We calculated formation energy and Fermi velocity for 8 crystals of space group Imm2. The method was PBEsol, and the program was Quantum ESPRESSO. No calculation was needed for the mean atomic mass. The formula gives it.

```
crystal  mean atomic mass (u)  formation energy (eV/atom)  mean Fermi velocity (×10⁵ m/s)
Ni3Au                      93                       0.159                             1.8
CoNiRu                     73                       0.124                             2.5
PdRh3                     104                       0.112                             2.6
MnFeCo2                    57                       0.055                             3.1
Nb2GeS                     73                      −0.783                             3.4
TaNbAsP                    95                      −0.867                             3.5
NiPtW                     146                      −0.252                             4.6
WMoN2                      77                      −0.433                             5.9
```

The formation energy ranges from −0.867 eV/atom for TaNbAsP to 0.159 eV/atom for Ni3Au. The Fermi velocity and the formation energy tend to move in opposite directions. The tendency does not hold for NiPtW and Nb2GeS. NiPtW has a higher Fermi velocity (4.6 ×10⁵ m/s vs. 3.4 ×10⁵ m/s). Its formation energy is nonetheless higher (−0.252 eV/atom vs. −0.783 eV/atom). WMoN2 and TaNbAsP are another exception. WMoN2 has the higher Fermi velocity, at 5.9 ×10⁵ m/s against 3.5 ×10⁵ m/s. Yet its formation energy is higher, at −0.433 eV/atom against −0.867 eV/atom. The 3 crystals that contain nickel have a mean formation energy of 0.010 eV/atom. The others average −0.383 eV/atom.